# Calculated mean nearest-neighbour distance and isotopically pure lattice thermal conductivity at 300 K of crystals that contain antimony

This table holds calculated mean nearest-neighbour distance and isotopically pure lattice thermal conductivity at 300 K for 7 crystals that contain antimony. The method is PET-OMat-S+D3(BJ), the program UPET. Mean atomic masses are taken from the formulas, not from the calculations.

```
crystal          structure  mean nearest-neighbour distance (Å)  lattice thermal conductivity at 300 K, single isotopes (W/(m K))  mean atomic mass (u)
CsZnSb               P-6m2                                 3.08                                                                 2                106.68
Al2Ga4Sb3As3          P3m1                                 2.52                                                                17                 76.91
SrMg2Sb2             P-3m1                                 2.95                                                                 7                 75.95
ScNiSb        half-Heusler                                 2.61                                                                16                 75.14
CuSbS2                Pnma                                 2.32                                                                 3                 62.36
Al7Sb3As4              R3m                                 2.51                                                                22                 60.99
Al3SbP2              I-4m2                                 2.43                                                                25                 44.11
```

Mean atomic mass and isotopically pure lattice thermal conductivity at 300 K tend to move in opposite directions, a higher mean atomic mass mostly paired with a lower isotopically pure lattice thermal conductivity at 300 K. Al2Ga4Sb3As3 and CuSbS2 run against this: Al2Ga4Sb3As3 has the higher mean atomic mass (76.91 u against 62.36 u), yet its isotopically pure lattice thermal conductivity at 300 K is higher (17 W/(m K) against 3 W/(m K)).